**Calculated longitudinal speed of sound, elastic constant C13, elastic constant C44 and elastic constant C11 for crystals of space group R3m**

Below are 9 crystals of space group R3m with their longitudinal speed of sound, elastic constant C13, elastic constant C44 and elastic constant C11, all computed at the PET-OMat-S level using UPET.

```
crystal     longitudinal speed of sound (km/s)  C13 (GPa)  C44 (GPa)  C11 (GPa)
Lu3AsSe3                                  3.23         37      27.25         97
Ni3Ag4Rh                                  4.44         84      37.14        224
AlCoPt2                                   4.51        111      59.04        300
Mg2Zn5CdS8                                5.19         37      21.96         99
TaWMoC2                                   5.76        212     108.70        453
Nb3V3Ru2                                  5.96        173      92.14        299
Ti4CrFe2Ni                                6.28        131      79.05        250
Sc2AlGa2N5                                8.03         83      87.69        399
GaAlN2                                    8.49         72      98.58        365
```

- Of all entries, GaAlN2 has the highest longitudinal speed of sound, at 8.49 km/s, and Lu3AsSe3 the lowest, at 3.23 km/s.
- Crystals with a higher elastic constant C44 tend to have a higher longitudinal speed of sound as well.
- TaWMoC2 runs against this trend: its elastic constant C44 is higher than that of Sc2AlGa2N5 (108.70 GPa against 87.69 GPa), yet its longitudinal speed of sound, at 5.76 km/s, is lower than the 8.03 km/s of Sc2AlGa2N5.
- Mean longitudinal speed of sound: 7.01 km/s for the 3 crystals that contain aluminium, 5.14 km/s for the others.

As with all such calculations, it remains open whether all of these crystals can be made. Several exist only on paper.